## Computed mean nearest-neighbour distances for a set of crystals of three elements

Here we compare 13 crystals of three elements in terms of their mean nearest-neighbour distances. The values were computed with PBE, using GPAW. The mean atomic mass is not a result of the calculations. It follows directly from the chemical formula.

```
crystal            mean nearest-neighbour distance (Å)  mean atomic mass (u)
Co5Ag6Au (P3m1)                                 2.6444                 94.90
Si3Ge4Sn (R3m)                                  2.4528                 61.69
Ta2NbAl9 (Fmmm)                                 2.7255                 58.14
Si3Ge2C3 (Cmm2)                                 2.0235                 33.19
Ge4SeS3 (Cm)                                    2.5545                 58.21
CuScO2 (P6_3/mmc)                               1.9237                 35.12
Al2BiAs (R3m)                                   2.5662                 84.47
KAlF4 (I-4m2)                                   1.9004                 23.68
MnCrTe2 (P4/mmm)                                2.8610                 90.53
WMo3N4 (P-6m2)                                  2.1572                 65.96
SnC2O6 (C222)                                   1.4478                 26.53
TaNb5N6 (P-6m2)                                 2.2083                 60.79
PtIr3Si4 (P4mm)                                 2.4349                110.51
```

There is a general tendency for the mean atomic mass to be higher where the mean nearest-neighbour distance is larger. A counterexample is provided by Ta2NbAl9 and PtIr3Si4. With a mean nearest-neighbour distance of 2.7255 Å, Ta2NbAl9 lies above PtIr3Si4 at 2.4349 Å, but its mean atomic mass, at 58.14 u, is lower than the 110.51 u found for PtIr3Si4. The pair of Ge4SeS3 and WMo3N4 also runs against the trend. The mean nearest-neighbour distance of Ge4SeS3 is larger, at 2.5545 Å compared with 2.1572 Å for WMo3N4, but its mean atomic mass of 58.21 u is lower than the 65.96 u found for WMo3N4. The mean nearest-neighbour distance is largest for MnCrTe2 (2.8610 Å) and smallest for SnC2O6 (1.4478 Å).